In this exercise we look at 6 crystals that contain manganese. Their Debye temperature, mean nearest-neighbour distance and shear modulus were calculated with MACE-MPA-0, using MACE, and are listed in the table.

| crystal | structure | elastic Debye temperature (K) | mean nearest-neighbour distance (Å) | shear modulus (GPa) |
|---|---|---|---|---|
| VMn2Al | Pm-3m | 564 | 2.50 | 98.06 |
| MnCoNi6 | P4/mmm | 505 | 2.49 | 100.28 |
| La2MnCdO6 | R3 | 340 | 2.07 | 38.40 |
| Mn2Cu4PtSnS8 | Amm2 | 232 | 2.31 | 17.13 |
| MnCd3O4 | Pm-3m | 359 | 2.36 | 46.25 |
| MnCo2Sb | Heusler | 349 | 2.60 | 55.83 |

Looking at the shear modulus column, the highest value belongs to MnCoNi6 (100.28 GPa) and the lowest to Mn2Cu4PtSnS8 (17.13 GPa). A higher Debye temperature mostly goes with a higher shear modulus in this table. Against this tendency, VMn2Al has a higher Debye temperature than MnCoNi6 (564 K against 505 K) and still a lower shear modulus (98.06 GPa against 100.28 GPa).